Crystals that contain cadmium compared by minimum direct gap, density, formation energy and volume per atom

The table below lists the minimum direct gap, density, formation energy and volume per atom of 6 crystals that contain cadmium, calculated with RPBE in GPAW.

| crystal | structure | minimum direct gap (eV) | density (g/cm³) | formation energy (eV/atom) | volume per atom (Å³) |
|---|---|---|---|---|---|
| CdSiO3 | R-3c | 2.3 | 6.404 | -1.5784 | 9.8 |
| Cd2TeSe | P3m1 | 0.3 | 5.253 | -0.5535 | 34.1 |
| CdF2 | fluorite | 3.5 | 5.847 | -2.0738 | 14.2 |
| Cd2TeSe | R3m | 0.3 | 5.255 | -0.5553 | 34.1 |
| CdZnS2 | P-4m2 | 1.4 | 4.225 | -0.6955 | 23.8 |
| CdTe | wurtzite | 0.7 | 5.305 | -0.5125 | 37.6 |

A higher formation energy tends to come with a smaller minimum direct gap in this table. It does not hold for CdTe and Cd2TeSe (R3m). Here the crystal with the higher formation energy, CdTe (-0.5125 eV/atom against -0.5553 eV/atom), is also the one whose minimum direct gap is larger (0.7 eV against 0.3 eV). With RPBE, expect volumes slightly above measured values and densities slightly below them.